### Crystals that contain scandium compared by volume per atom and density

I ran SevenNet-l3i5 calculations in SevenNet 0.13.0 for 12 crystals that contain scandium, and the table collects the resulting volume per atom and density. The mean atomic mass in the table follows from the formula alone, not from any calculation.

| crystal | volume per atom (Å³) | density (g/cm³) | mean atomic mass (u) |
|---|---|---|---|
| ScAuF4 (R-3m) | 13.85 | 6.35 | 52.99 |
| KScAg4O4 (I-4m2) | 16.33 | 5.89 | 57.95 |
| Sc2TaNbO8 (P2) | 12.04 | 5.65 | 40.98 |
| Y4MgScRh2 (R-3m) | 23.45 | 5.58 | 78.84 |
| ScGaN2 (Imma) | 10.77 | 5.50 | 35.67 |
| YSc2AlInN5 (Imm2) | 11.98 | 5.42 | 39.07 |
| YSc4Al2InN8 (Pm) | 11.48 | 4.97 | 34.35 |
| YSc2Ga2N5 (I-4m2) | 14.18 | 4.55 | 38.83 |
| Sc3Zr2N3O4 (Immm) | 13.60 | 4.31 | 35.28 |
| MgSc2ZnAl2O8 (Imm2) | 11.00 | 3.90 | 25.83 |
| Sc3AlO6 (Pm) | 11.83 | 3.62 | 25.78 |
| ScAl2N3 (P6_3mc) | 11.95 | 3.26 | 23.49 |

- Crystals with a higher mean atomic mass mostly turn out to have a higher density as well.
- The tendency does not hold for Y4MgScRh2 compared with ScAuF4. Although the mean atomic mass of Y4MgScRh2 is higher (78.84 u against 52.99 u), its density, 5.58 g/cm³, is lower than the 6.35 g/cm³ of ScAuF4.
- Although the atoms of Y4MgScRh2 are heavier than those of ScAuF4, it ends up less dense. Each atom in Y4MgScRh2 occupies 23.45 Å³, while in ScAuF4 it occupies 13.85 Å³, and with density defined as mean atomic mass over volume per atom, this difference in volume decides the matter.
- Splitting the table in two, I get a mean density of 4.23 g/cm³ for the 5 crystals that contain aluminium and of 5.40 g/cm³ for the rest.
- The highest density in the table belongs to ScAuF4, at 6.35 g/cm³, and the lowest to ScAl2N3, at 3.26 g/cm³.